**Overview of the calculated refractive index and band gap of crystals that contain chlorine**

Calculations with r2SCAN+D3(BJ) in the unnamed plane-wave code were carried out for 7 crystals that contain chlorine. The resulting refractive index and band gap are summarized in the table. Prior to these calculations, the structures were relaxed with r2SCAN. It should be kept in mind that the mean atomic mass follows from the formula and is not a calculated result.

| crystal | structure | long-wavelength refractive index | mean atomic mass (u) | band gap (eV) |
|---|---|---|---|---|
| Ba4ClF7 | Pm | 1.564 | 60 | 6.717 |
| Ca4ClF7 | Pm | 1.515 | 27 | 6.634 |
| Mg4ClF7 | Pm | 1.408 | 22 | 5.136 |
| CsSnCl3 | Pnma | 1.843 | 72 | 3.474 |
| Cs4Sn4BrCl11 | Pm | 1.853 | 74 | 3.373 |
| Cs4Sn4Br5Cl7 | Pm | 1.886 | 83 | 3.232 |
| Cs2Sn2Br5Cl | Pmc2_1 | 1.929 | 94 | 2.840 |

When the crystals are sorted by mean atomic mass, they appear in exactly the same order as when sorted by refractive index. The highest refractive index in the table is found for Cs2Sn2Br5Cl (1.929), and the lowest refractive index for Mg4ClF7 (1.408). For the remaining crystals the mean refractive index is 1.496, whereas for the 4 crystals that contain tin it is 1.878.